We ran vdW-DF2 calculations in SIESTA 5.4.2 on 7 crystals of space group P3m1 that contain nitrogen and collected their minimum direct gaps in the table below. Keep in mind that the geometries were taken from a PBEsol relaxation done beforehand. Unlike the other columns, the mean atomic mass is simply worked out from the formula.

| crystal | mean atomic mass (u) | minimum direct gap (eV) |
|---|---|---|
| ScAl2N3 | 23.5 | 3.0 |
| GaAlN2 | 31.2 | 3.0 |
| Sc2AlGa3N6 | 34.2 | 1.9 |
| ScAlN2 | 25.0 | 1.8 |
| ScInN2 | 46.9 | 1.8 |
| ScGaN2 | 35.7 | 1.6 |
| GaInN2 | 53.1 | 0.4 |

There is a rough trend in the table: a larger minimum direct gap mostly comes with a lower mean atomic mass. For Sc2AlGa3N6 and ScAlN2 the rule breaks down. The minimum direct gap is 1.9 eV for Sc2AlGa3N6 and 1.8 eV for ScAlN2, while the mean atomic mass is 34.2 u for Sc2AlGa3N6 and 25.0 u for ScAlN2, so the mean atomic mass of Sc2AlGa3N6 is higher. Look at ScAlN2 1.8 eV, ScGaN2 1.6 eV, ScInN2 1.8 eV. One element moves down its group each time, yet the minimum direct gap changes direction along the way.